Below are the c-axis Drude plasma energy, mean nearest-neighbour distance and product of resistivity and mean free path of 6 crystals of space group P4/mmm. They were calculated with VASP, using PW91.

```
crystal  c-axis Drude plasma energy (eV)  mean nearest-neighbour distance (Å)  resistivity × mean free path (×10⁻¹⁶ Ω m²)
LiMg                                 7.0                                2.973                                       9.868
AuPd                                 5.9                                2.865                                       9.752
TaAl2Rh                              4.0                                2.778                                      11.266
PtIr                                 8.6                                2.776                                       4.055
TiAl2Rh                              3.7                                2.767                                      10.333
HfTaC2                               6.8                                2.277                                       9.887
```

A higher c-axis Drude plasma energy generally went together with a smaller product of resistivity and mean free path. LiMg was an exception when compared with AuPd. Its c-axis Drude plasma energy was higher, 7.0 eV against 5.9 eV, and yet its product of resistivity and mean free path was larger, 9.868 ×10⁻¹⁶ Ω m² against 9.752 ×10⁻¹⁶ Ω m². The highest c-axis Drude plasma energy was found for PtIr, at 8.6 eV. The lowest c-axis Drude plasma energy belonged to TiAl2Rh, at 3.7 eV.